**Computed minimum direct gap and ionisation energy for a set of films with (11-20) faces**

Using PBE as implemented in Quantum ESPRESSO 7.5, we computed the minimum direct gap and ionisation energy of 20 films with (11-20) faces, and the table shows them side by side.

```
crystal,crystal structure,film,minimum direct gap (eV),ionisation energy (eV)
BaSrF4(11-20),R-3m,4.3 Å,5.723,6.903
BN(11-20),wurtzite,11.5 Å,4.317,6.716
Na3BrCl2(11-20),P-6m2,8.0 Å,4.241,6.601
AlInO3(11-20),R3m,8.2 Å,1.458,6.434
AlGa2As2P(11-20),P3m1,4.0 Å,1.893,5.472
BeCdHgTe3(11-20),P3m1,4.5 Å,1.912,5.431
Al4Sb2AsP(11-20),R3m,4.2 Å,1.822,5.430
In2CS(11-20),R3m,3.8 Å,1.496,5.197
Al3GaSb3As(11-20),R3m,4.3 Å,1.519,5.152
AlGaPN(11-20),P3m1,10.6 Å,0.425,5.055
In5SbAsP3(11-20),R3m,8.7 Å,0.938,4.973
Ga2In3Sb4As(11-20),R3m,4.5 Å,1.352,4.880
Mg3ZnO4(11-20),R-3m,7.6 Å,1.305,4.666
GaBSb2(11-20),R3m,8.1 Å,0.661,4.611
Ge2SnPb(11-20),P3m1,4.5 Å,0.372,4.583
SiSn2C(11-20),P3m1,3.9 Å,0.411,4.531
Y2SeO2(11-20),P-3m1,5.8 Å,1.777,4.195
Ba2SO(11-20),P3m1,6.9 Å,2.053,3.791
YInN2(11-20),R-3m,6.9 Å,0.173,3.764
Cs6IClO2(11-20),P-6m2,12.2 Å,1.071,2.225
```

Across the table, ionisation energies run from 2.225 eV for Cs6IClO2(11-20) to 6.903 eV for BaSrF4(11-20). Where the ionisation energy is higher, the minimum direct gap is usually larger too. The rule does not hold for every pair. AlGaPN(11-20) has a higher ionisation energy than Ba2SO(11-20) (5.055 eV against 3.791 eV), yet a smaller minimum direct gap (0.425 eV against 2.053 eV). Splitting the table helps: the 5 entries that contain oxygen average 4.262 eV in ionisation energy, the remaining ones 5.287 eV.